Each row is one of 11 crystals with the fcc structure. The columns hold density and lattice parameter a. The values come from revPBE+D3(BJ) calculations run in VASP.

```
crystal,density (g/cm³),a (Å)
Pt,21.75,3.91
Rh,12.71,3.78
Pd,12.27,3.86
Ag,10.88,4.04
Cu,9.56,3.53
Nb,8.78,4.13
Sb,8.02,4.65
Ti,4.99,3.99
Si,3.60,3.73
Al,2.91,3.95
Be,2.12,3.05
```

The density ranges from 2.12 g/cm³ for Be to 21.75 g/cm³ for Pt. No clear trend links density and lattice parameter a in these data.